Maximum atomic spin moment, defect formation energy and maximum gap near the Fermi level across scandium vacancies

For 19 scandium vacancies, the maximum atomic spin moment, defect formation energy and maximum gap near the Fermi level were calculated with PBEsol, using VASP 6.6.1. The results are collected in the table that follows.

```
crystal       crystal structure                                      defect  max. spin moment of an atom (μB)  defect formation energy (eV)  max. gap near the Fermi level (eV)
ScInO3                      R-3                Sc vacancy, cell of 39 atoms                             0.380                        13.746                               3.018
MgScGaO4                    R3m                Sc vacancy, cell of 27 atoms                             0.518                        13.676                               2.659
LaScO3                     Pnma                Sc vacancy, cell of 39 atoms                             0.246                        13.582                               3.892
Sc2GaInO6                    R3  Sc vacancy (site 1 of 2), cell of 39 atoms                             0.426                        13.514                               2.836
Sc2CdO4                  spinel                Sc vacancy, cell of 27 atoms                             0.384                        13.467                               2.602
Y2ScAlO6                    R-3                Sc vacancy, cell of 39 atoms                             0.275                        12.986                               4.303
ScGaO3                      R32                Sc vacancy, cell of 39 atoms                             0.429                        12.884                               3.328
Sc2AlGaO6                    R3  Sc vacancy (site 2 of 2), cell of 39 atoms                             0.331                        12.702                               4.268
ScZnInO4                    R3m                Sc vacancy, cell of 27 atoms                             0.431                        12.308                               1.632
Sc3Zn2InO8                   Cm  Sc vacancy (site 1 of 3), cell of 27 atoms                             0.214                        12.054                               2.371
YScO3                      C2/m                Sc vacancy, cell of 29 atoms                             0.420                        11.789                               2.750
Sc2Zn2GaInO8                 Cm  Sc vacancy (site 2 of 2), cell of 27 atoms                             0.303                        11.608                               1.730
Sc2GaN3                    P3m1  Sc vacancy (site 1 of 4), cell of 35 atoms                             0.445                        10.697                               1.507
ScGaN2                     P3m1                Sc vacancy, cell of 35 atoms                             0.473                        10.062                               1.171
YSc3InN5                     Cm  Sc vacancy (site 1 of 3), cell of 29 atoms                             0.110                         9.426                               1.169
ScInN2                    P-3m1  Sc vacancy (site 1 of 2), cell of 35 atoms                             0.153                         9.230                               1.161
Sc2AlIn2N5                 Imm2  Sc vacancy (site 2 of 2), cell of 29 atoms                             0.100                         9.020                               1.474
Sc2GaInN4                  R-3m                Sc vacancy, cell of 31 atoms                             0.125                         8.917                               1.776
ScN                 zinc blende                Sc vacancy, cell of 31 atoms                             0.373                         6.534                               1.730
```

The maximum gap near the Fermi level ranges from 1.161 eV for the Sc vacancy in ScInN2 to 4.303 eV for the Sc vacancy in Y2ScAlO6. Crystals with a higher defect formation energy tend, on the whole, to have a larger maximum gap near the Fermi level as well. One departure from the rule concerns the Sc vacancy in MgScGaO4 and the Sc vacancy in Sc2AlGaO6. Although the Sc vacancy in MgScGaO4 has the higher defect formation energy (13.676 eV, compared with 12.702 eV), its maximum gap near the Fermi level of 2.659 eV is smaller than the 4.268 eV of the Sc vacancy in Sc2AlGaO6. Similar defect formation energies of 13.582 eV and 13.467 eV conceal a clear difference in maximum gap near the Fermi level between the Sc vacancy in LaScO3 and the Sc vacancy in Sc2CdO4: 3.892 eV compared with 2.602 eV. For the 12 members of the table that contain oxygen, the mean maximum gap near the Fermi level comes to 2.949 eV. The other crystals reach a mean of 1.427 eV.

The defects considered here are neutral, and their energies refer to atoms exchanged with the pure elements.